The following table collects the calculated band gaps of 12 crystals of three elements. The calculations were carried out in PySCF 2.15.1 at the PBEsol level. The column of mean atomic masses does not derive from the calculations. It follows from the composition given by the formula.

| crystal | structure | mean atomic mass (u) | band gap (eV) |
|---|---|---|---|
| Mn2SbAs | P-6m2 | 76.64 | 0.000 |
| SiGeSn2 | Pmm2 | 84.53 | 0.000 |
| Fe2TeSe | P-6m2 | 79.57 | 0.000 |
| HgCdTe2 | Pmn2_1 | 142.05 | 0.000 |
| KIO3 | P2_1/m | 42.80 | 2.831 |
| GaAl3As4 | Amm2 | 56.29 | 1.056 |
| LiZnAs | half-Heusler | 49.08 | 0.639 |
| KClO3 | P2_1/m | 24.51 | 5.360 |
| Al2CO | P-6m2 | 20.49 | 1.885 |
| LiLaSb2 | P4/nmm | 97.34 | 0.000 |
| HfNiSi | half-Heusler | 88.42 | 0.766 |
| AlGa3P4 | P-43m | 45.01 | 1.482 |

Crystals with a larger band gap tend to have a lower mean atomic mass. An exception is HfNiSi compared with Mn2SbAs. Although HfNiSi has the larger band gap, 0.766 eV against 0.000 eV, its mean atomic mass of 88.42 u is higher than the 76.64 u of Mn2SbAs. The 3 crystals that contain oxygen have a mean band gap of 3.359 eV. For the remaining crystals the mean is 0.438 eV.